## Calculated values of volume per atom, maximum zone-centre phonon frequency without LO shift and density for crystals of space group P6_3/mmc

Using VASP, we computed the volume per atom, maximum zone-centre phonon frequency without LO shift and density of 16 crystals of space group P6_3/mmc at the PBE level. The results are listed in the table. The mean atomic mass is included for reference and is fixed by the formula, independent of the calculations.

| crystal | volume per atom (Å³) | max. phonon at Γ, no LO shift (cm⁻¹) | mean atomic mass (u) | density (g/cm³) |
|---|---|---|---|---|
| RbVCl3 | 27.575 | 324 | 48.55 | 2.924 |
| La | 37.250 | 70 | 138.91 | 6.192 |
| InAgO2 | 15.363 | 606 | 63.67 | 6.882 |
| TaMoN2 | 10.544 | 614 | 76.23 | 12.005 |
| CsMgBr3 | 35.046 | 309 | 79.39 | 3.761 |
| MgCd3 | 21.892 | 181 | 90.38 | 6.856 |
| Na2Pt | 21.655 | 218 | 80.35 | 6.162 |
| SrPtAs | 24.281 | 207 | 119.21 | 8.152 |
| MgS2 | 20.878 | 493 | 29.48 | 2.344 |
| VC | 10.582 | 722 | 31.48 | 4.939 |
| CaHBr | 19.484 | 952 | 40.33 | 3.437 |
| NaAuTe | 27.706 | 127 | 115.85 | 6.944 |
| NbMoN2 | 10.465 | 600 | 54.22 | 8.603 |
| LiNbO2 | 9.705 | 686 | 32.96 | 5.640 |
| Ba3BiN | 35.513 | 426 | 127.00 | 5.938 |
| CaReH9 | 8.361 | 2120 | 21.40 | 4.249 |

The highest maximum zone-centre phonon frequency without LO shift in the table belongs to CaReH9 (2120 cm⁻¹) and the lowest maximum zone-centre phonon frequency without LO shift to La (70 cm⁻¹). For the majority of entries, a crystal whose mean atomic mass is higher than that of another has a lower maximum zone-centre phonon frequency without LO shift. Comparing TaMoN2 and RbVCl3 shows a deviation from this behaviour, since TaMoN2 combines a higher mean atomic mass (76.23 u against 48.55 u) with a maximum zone-centre phonon frequency without LO shift that is higher (614 cm⁻¹ against 324 cm⁻¹). A similar inversion also appears for CaHBr relative to MgS2: its mean atomic mass is higher (40.33 u against 29.48 u), while its maximum zone-centre phonon frequency without LO shift of 952 cm⁻¹ is higher than the value of 493 cm⁻¹ obtained for MgS2.